**Table of band gap and effective hole mass for crystals that contain tellurium**

The following data cover 6 crystals that contain tellurium. Their band gap and effective hole mass were calculated with SCAN, using VASP. Each structure had first been relaxed with PBEsol. The mean atomic mass requires no calculation, being determined by the formula.

| crystal | band gap (eV) | hole mass (mₑ) | mean atomic mass (u) |
|---|---|---|---|
| LiSbTe2 (Fd-3m) | 1.00 | 0.4 | 96.0 |
| Zn4TeSe2S (Pm) | 1.28 | 0.3 | 72.4 |
| KAgTe (P4/nmm) | 1.15 | 0.4 | 91.5 |
| NaLiMn3Te4 (Cm) | 0.36 | 0.4 | 78.3 |
| YAgTeS (R3m) | 1.38 | 0.3 | 89.1 |
| Sn4TeSeS6 (R3m) | 0.39 | 0.8 | 72.8 |

On the whole, a larger band gap goes with a smaller effective hole mass. One departure from the tendency involves Sn4TeSeS6 and NaLiMn3Te4. Although Sn4TeSeS6 has the larger band gap of the two, at 0.39 eV against 0.36 eV, its effective hole mass of 0.8 mₑ is larger than the 0.4 mₑ of NaLiMn3Te4. Of the crystals listed, YAgTeS has the largest band gap (1.38 eV) and NaLiMn3Te4 the smallest band gap (0.36 eV).